**Comparing band gaps across crystals of space group I4mm that contain oxygen**

Here we look at 14 crystals of space group I4mm that contain oxygen. Their band gaps were calculated with LDA, using Quantum ESPRESSO, and are given in the table. For the crystal structures we relied on a previous relaxation done with PBEsol. The mean atomic mass in the table is not a calculated result, since it follows directly from the formula.

| crystal | mean atomic mass (u) | band gap (eV) |
|---|---|---|
| NaLi2CuO2 | 22.1 | 2.42 |
| TiWO5 | 44.5 | 0.65 |
| VWO5 | 45.0 | 0.00 |
| TaNbO5 | 50.6 | 1.25 |
| RuWO5 | 52.1 | 0.00 |
| BaTi2PbO6 | 53.6 | 1.91 |
| Ba3NbAlO7 | 53.7 | 0.22 |
| TaSbO5 | 54.7 | 1.96 |
| Sr3HfSnO7 | 56.0 | 3.02 |
| Ba3NbRhO7 | 60.0 | 0.00 |
| ZrTiPb2O6 | 64.9 | 2.17 |
| IrWO5 | 65.2 | 0.00 |
| Ba3TaRhO7 | 67.3 | 0.00 |
| HfSnPb3O7 | 85.9 | 2.05 |

The mean atomic mass and the band gap do not seem to be connected in any clear way here. ZrTiPb2O6 (64.9 u) and IrWO5 (65.2 u) hardly differ in mean atomic mass. Their band gaps, however, are 2.17 eV and 0.00 eV. For the 4 crystals in the table that contain tungsten, the mean band gap comes to 0.16 eV. For all the others it is 1.50 eV.